## Calculated density of states near the Fermi level and Fermi velocity for crystals of the CdI2 type

We ran PBE calculations in CP2K on 9 crystals of the CdI2 type, and what you see in the table are the resulting density of states near the Fermi level and Fermi velocity. One thing to keep in mind: the structures were relaxed beforehand with a different method, PBEsol. You get the mean atomic mass straight from the formula, so it isn't a calculated result.

```
crystal  mean atomic mass (u)  DOS within 0.2 eV of the Fermi level (states/eV per atom)  mean Fermi velocity (×10⁵ m/s)
Ti2S                     42.6                                                        0.5                            2.21
TiW2                    138.5                                                        1.1                            3.82
Ta2B                    124.2                                                        0.7                            3.99
Co2Cu                    60.5                                                        0.6                            4.24
Ta2Si                   130.0                                                        0.4                            4.70
PtTe2                   150.1                                                        0.4                            5.72
NbMo2                    94.9                                                        0.5                            7.75
NbW2                    153.5                                                        0.4                            8.06
Al2Cu                    39.2                                                        0.2                           10.12
```

A crystal with a higher Fermi velocity here usually has a lower density of states near the Fermi level, though it isn't a strict rule. Against the trend, Ta2B has a higher Fermi velocity than Ti2S, 3.99 ×10⁵ m/s against 2.21 ×10⁵ m/s, and a density of states near the Fermi level that is higher, 0.7 states/eV per atom against 0.5 states/eV per atom.